### Crystals of three elements and their density and volume per atom

The table lists 7 crystals of three elements together with their density and volume per atom, as calculated with PET-OMAD-S in UPET 0.3.1. Unlike the other columns, the mean atomic mass comes straight from the formula rather than from the calculations.

| crystal | structure | density (g/cm³) | volume per atom (Å³) | mean atomic mass (u) |
|---|---|---|---|---|
| Ca6MgAu | C2/m | 2.887 | 33.2 | 58 |
| GaAl3As4 | Cm | 4.088 | 22.9 | 56 |
| Si5GeC4 | P3m1 | 3.504 | 12.4 | 26 |
| HfTiO4 | I4_1/amd | 6.711 | 12.0 | 48 |
| Cd2CuO3 | Immm | 7.781 | 12.0 | 56 |
| Si6GeC5 | Pmm2 | 3.585 | 11.6 | 25 |
| VSiC2 | P3m1 | 3.950 | 10.8 | 26 |

Where the volume per atom is larger, the mean atomic mass is usually higher too. Si5GeC4 and HfTiO4 go against this. The volume per atom of Si5GeC4 is larger (12.4 Å³ versus 12.0 Å³), but its mean atomic mass, 26 u, is lower than the 48 u of HfTiO4. At the top end of the volume per atom column is Ca6MgAu (33.2 Å³), and at the bottom end is VSiC2 (10.8 Å³).